We calculate the maximum zone-centre phonon frequency without LO shift and mean nearest-neighbour distance of 10 crystals of space group P6_3/mmc with PBE, using SIESTA, and collect the results in the table below.

```json
[
  {"crystal": "La", "max. phonon at Γ, no LO shift (cm⁻¹)": 74.16, "mean nearest-neighbour distance (Å)": 3.7416},
  {"crystal": "Na3Bi", "max. phonon at Γ, no LO shift (cm⁻¹)": 194.03, "mean nearest-neighbour distance (Å)": 3.2029},
  {"crystal": "Na3Sb", "max. phonon at Γ, no LO shift (cm⁻¹)": 207.59, "mean nearest-neighbour distance (Å)": 3.1399},
  {"crystal": "SrAuBi", "max. phonon at Γ, no LO shift (cm⁻¹)": 125.31, "mean nearest-neighbour distance (Å)": 3.1025},
  {"crystal": "CsCuI3", "max. phonon at Γ, no LO shift (cm⁻¹)": 133.92, "mean nearest-neighbour distance (Å)": 3.0780},
  {"crystal": "Na3As", "max. phonon at Γ, no LO shift (cm⁻¹)": 215.16, "mean nearest-neighbour distance (Å)": 2.9719},
  {"crystal": "Na3P", "max. phonon at Γ, no LO shift (cm⁻¹)": 236.84, "mean nearest-neighbour distance (Å)": 2.9001},
  {"crystal": "KNbSe2", "max. phonon at Γ, no LO shift (cm⁻¹)": 298.34, "mean nearest-neighbour distance (Å)": 2.8040},
  {"crystal": "Si", "max. phonon at Γ, no LO shift (cm⁻¹)": 505.80, "mean nearest-neighbour distance (Å)": 2.3734},
  {"crystal": "MoN", "max. phonon at Γ, no LO shift (cm⁻¹)": 588.61, "mean nearest-neighbour distance (Å)": 2.1696}
]
```

In general, a higher maximum zone-centre phonon frequency without LO shift goes with a smaller mean nearest-neighbour distance in this table. Na3Bi and SrAuBi go against the tendency. The maximum zone-centre phonon frequency without LO shift of Na3Bi is higher (194.03 cm⁻¹, compared with 125.31 cm⁻¹), and still its mean nearest-neighbour distance is larger: 3.2029 Å compared with 3.1025 Å. Only one element changes in Na3P 2.9001 Å, Na3As 2.9719 Å, Na3Sb 3.1399 Å, Na3Bi 3.2029 Å, moving down its group, and each step raises the mean nearest-neighbour distance.